For 10 crystals of space group R3c, the mean nearest-neighbour distance and density given below were obtained from PET-MAD-S 1.6+D3(BJ) calculations performed in UPET 0.3.1. Unlike the other quantities, the mean atomic mass is obtained from the formula rather than from the calculations.

```json
[
  {"crystal": "LiNbO3", "mean nearest-neighbour distance (Å)": 1.9053, "density (g/cm³)": 4.74, "mean atomic mass (u)": 30},
  {"crystal": "AlInO3", "mean nearest-neighbour distance (Å)": 1.9233, "density (g/cm³)": 6.25, "mean atomic mass (u)": 38},
  {"crystal": "LiTaO3", "mean nearest-neighbour distance (Å)": 1.9286, "density (g/cm³)": 7.57, "mean atomic mass (u)": 47},
  {"crystal": "ScGaO3", "mean nearest-neighbour distance (Å)": 1.9518, "density (g/cm³)": 5.12, "mean atomic mass (u)": 33},
  {"crystal": "GaInO3", "mean nearest-neighbour distance (Å)": 1.9700, "density (g/cm³)": 7.09, "mean atomic mass (u)": 47},
  {"crystal": "LuYO3", "mean nearest-neighbour distance (Å)": 2.1858, "density (g/cm³)": 7.46, "mean atomic mass (u)": 62},
  {"crystal": "Li3BiS3", "mean nearest-neighbour distance (Å)": 2.4158, "density (g/cm³)": 4.01, "mean atomic mass (u)": 47},
  {"crystal": "ZnSnS3", "mean nearest-neighbour distance (Å)": 2.4376, "density (g/cm³)": 4.70, "mean atomic mass (u)": 56},
  {"crystal": "AlGaSe3", "mean nearest-neighbour distance (Å)": 2.5114, "density (g/cm³)": 5.36, "mean atomic mass (u)": 67},
  {"crystal": "Li3BiTe3", "mean nearest-neighbour distance (Å)": 2.7518, "density (g/cm³)": 5.24, "mean atomic mass (u)": 88}
]
```

Across the table, mean atomic mass and mean nearest-neighbour distance tend to increase together: crystals with a higher mean atomic mass mostly have a larger mean nearest-neighbour distance. Comparing AlInO3 with ScGaO3 gives a counterexample. The mean atomic mass of AlInO3 (38 u) exceeds that of ScGaO3 (33 u), while the mean nearest-neighbour distance of AlInO3 (1.9233 Å) is smaller than that of ScGaO3 (1.9518 Å). Among the entries, the largest mean nearest-neighbour distance belongs to Li3BiTe3, at 2.7518 Å, and the smallest to LiNbO3, at 1.9053 Å.